For 8 films with (010) faces I computed the work function, surface energy and density of states near the Fermi level with PBEsol in GPAW 26.7.0, and the results are collected in the table below.

| crystal | crystal structure | film | work function (eV) | surface energy (J/m²) | DOS within 0.2 eV of the Fermi level (states/eV per atom) |
|---|---|---|---|---|---|
| Al5Ni2Cu3(010) | Cm | 4.0 Å | 4.6 | 1.7 | 0.499 |
| TaW3Si8(010) | Cmmm | 3.9 Å | 4.5 | 2.6 | 1.005 |
| ScVSi2(010) | Pmc2_1 | 10.1 Å | 3.6 | 2.0 | 0.820 |
| ZrTe(010) | Pnma | 9.3 Å | 3.7 | 1.2 | 0.690 |
| WMoSi4(010) | Cmmm | 7.8 Å | 4.5 | 2.7 | 0.505 |
| Ni2Pd3PtSi3(010) | Amm2 | 5.3 Å | 4.7 | 2.1 | 0.366 |
| NbVS4(010) | Cmmm | 12.4 Å | 5.4 | 0.4 | 0.681 |
| Ca2GaSn(010) | Amm2 | 9.1 Å | 3.0 | 0.9 | 0.447 |

Looking at the density of states near the Fermi level, the extremes are TaW3Si8(010) at 1.005 states/eV per atom and Ni2Pd3PtSi3(010) at 0.366 states/eV per atom. Comparing the work function with the density of states near the Fermi level row by row, no consistent pattern shows up.